For 10 crystals that contain magnesium, the mean nearest-neighbour distance and Debye temperature were calculated with PBEsol. The program used was VASP. The table below shows the results.

| crystal | structure | mean nearest-neighbour distance (Å) | elastic Debye temperature (K) |
|---|---|---|---|
| Na5Mg | P-62m | 3.5023 | 206 |
| Mg4SiPb | P4/mmm | 2.8119 | 326 |
| CaMg7Ge4 | P-43m | 2.7790 | 407 |
| Mg6Te4SeS | C2/m | 2.7567 | 326 |
| Mg2Cu | antifluorite | 2.6920 | 261 |
| Na2MgSnSe3S | Cm | 2.5477 | 146 |
| Mg2Cd2TeS3 | R3m | 2.5086 | 228 |
| Mg2SiSnO6 | R3 | 1.8783 | 687 |
| MgGeN2 | R3m | 1.8759 | 584 |
| MgTaVO6 | Amm2 | 1.7964 | 291 |

Mg2SiSnO6 has the highest Debye temperature, 687 K. Na2MgSnSe3S has the lowest, 146 K. In this table, the Debye temperature and the mean nearest-neighbour distance show no clear relation. For the 3 crystals that contain sulfur, the mean Debye temperature is 233 K, compared with 395 K for the others.